**Formation energy, lattice parameter a and lattice parameter b of crystals of space group Pmn2_1 that contain antimony**

The calculations used SevenNet-0 in SevenNet 0.13.0 and cover 6 crystals of space group Pmn2_1 that contain antimony. For each, the table gives the formation energy, lattice parameter a and lattice parameter b.

```
crystal      formation energy (eV/atom)  a (Å)  b (Å)
GaPt2Sb                         -0.5544   3.83  6.338
TaNb2SbC2S2                     -0.2070   3.15  6.303
GaInSbAs                        -0.1874   4.32  8.854
InNi2Sb                         -0.1782   3.93  6.325
GaInSbP                         -0.1754   4.14  8.871
InCu2Sb                          0.0543   4.07  6.852
```

Of all crystals listed, GaInSbAs has the largest lattice parameter a (4.32 Å), while TaNb2SbC2S2 has the smallest lattice parameter a (3.15 Å). Crystals with a larger lattice parameter a tend to have a larger lattice parameter b as well.

GaInSbAs and GaInSbP run against this tendency. GaInSbAs has the larger lattice parameter a of the two (4.32 Å against 4.14 Å), yet its lattice parameter b is smaller (8.854 Å against 8.871 Å). The mean lattice parameter a is 4.10 Å among the 3 crystals that contain gallium and 3.72 Å among the others.